14 cadmium vacancies, outward shift of the neighbours, defect formation energy and maximum shift of a host atom. All values calculated with r2SCAN in VASP.

| crystal | crystal structure | defect | mean outward shift of neighbours (Å) | defect formation energy (eV) | max. shift of a host atom (Å) |
|---|---|---|---|---|---|
| CdHgSeS | R3m | Cd vacancy, cell of 27 atoms | -0.227 | 3.631 | 0.2 |
| AlInCdTe4 | I-4 | Cd vacancy, cell of 34 atoms | -0.270 | 2.749 | 0.3 |
| RbCdF3 | cubic perovskite | Cd vacancy, cell of 39 atoms | 0.125 | 7.816 | 0.3 |
| CdAg3 | P6_3/mmc | Cd vacancy, cell of 23 atoms | -0.043 | 0.752 | 0.1 |
| CaCd3O4 | P4/mmm | Cd vacancy (site 2 of 2), cell of 31 atoms | 0.156 | 4.896 | 0.2 |
| ZnCd5Se3S3 | P3m1 | Cd vacancy (site 2 of 5), cell of 35 atoms | -0.214 | 3.745 | 0.2 |
| Cd3HgSeS3 | P3m1 | Cd vacancy (site 1 of 3), cell of 31 atoms | -0.045 | 4.239 | 0.2 |
| CsCdCl3 | cubic perovskite | Cd vacancy, cell of 39 atoms | 0.158 | 5.577 | 0.2 |
| Ga2CdO4 | spinel | Cd vacancy, cell of 27 atoms | 0.045 | 5.760 | 0.1 |
| Cd5SeS4 | R3m | Cd vacancy (site 4 of 5), cell of 29 atoms | -0.100 | 4.353 | 0.3 |
| CdSe | wurtzite | Cd vacancy, cell of 35 atoms | -0.142 | 3.856 | 0.2 |
| ZnCd4Te5 | R3m | Cd vacancy (site 4 of 4), cell of 29 atoms | -0.228 | 2.801 | 0.3 |
| ZnCd5Te3Se3 | Cm | Cd vacancy (site 1 of 5), cell of 35 atoms | -0.171 | 3.157 | 0.4 |
| MgZnCdO3 | Cm | Cd vacancy (site 1 of 2), cell of 35 atoms | 0.109 | 5.490 | 0.1 |

The table shows a tendency toward a larger outward shift of the neighbours in crystals with a higher defect formation energy. The Cd vacancy in ZnCd5Se3S3 and the Cd vacancy in CdAg3 depart from this. The defect formation energy of the Cd vacancy in ZnCd5Se3S3 is higher (3.745 eV against 0.752 eV), but its outward shift of the neighbours is smaller (-0.214 Å against -0.043 Å). Of the crystals listed, the Cd vacancy in RbCdF3 has the highest defect formation energy and the Cd vacancy in CdAg3 the lowest.

Defect energies are for neutral defects, with atoms exchanged with the pure elements.